**Crystals that contain magnesium: transverse speed of sound, elastic constant C44, shear modulus and Poisson's ratio**

Each of the 11 crystals that contain magnesium in the table was calculated with PET-OMat-S in UPET 0.3.1, and the rows give the resulting transverse speed of sound, elastic constant C44, shear modulus and Poisson's ratio.

| crystal | transverse speed of sound (km/s) | C44 (GPa) | shear modulus (GPa) | Poisson's ratio |
|---|---|---|---|---|
| MgVN2 (P6_3/mmc) | 5.48 | 110.8 | 139 | 0.24 |
| MgGeN2 (P3m1) | 4.11 | 57.5 | 71 | 0.26 |
| LiMgSb (P6_3mc) | 2.18 | 13.4 | 16 | 0.27 |
| MgO (zinc blende) | 4.40 | 80.8 | 53 | 0.30 |
| Mg3Sn (Cu3Au type) | 2.29 | 20.1 | 19 | 0.31 |
| Mg2Zn5CdSe8 (R3m) | 2.17 | 18.5 | 22 | 0.31 |
| Mg2Hg6Te6SeS (R3m) | 1.42 | 10.6 | 13 | 0.33 |
| MgCoO2 (R3m) | 3.31 | 36.0 | 43 | 0.34 |
| MgS (zinc blende) | 3.11 | 28.4 | 20 | 0.34 |
| Mg4TeSe3 (P-43m) | 2.07 | 19.8 | 14 | 0.35 |
| MgMnTe2 (R3m) | 1.67 | 9.9 | 12 | 0.36 |

In the Poisson's ratio column, the top value is found for MgMnTe2 and the bottom value for MgVN2, 0.36 and 0.24 respectively. As a rule, where the Poisson's ratio is higher, the shear modulus is lower. MgCoO2 and LiMgSb go against this tendency: MgCoO2 has the higher Poisson's ratio (0.34 against 0.27), yet its shear modulus is higher, 43 GPa against 16 GPa. For the 3 crystals that contain tellurium, the Poisson's ratio averages 0.35. The others average 0.30.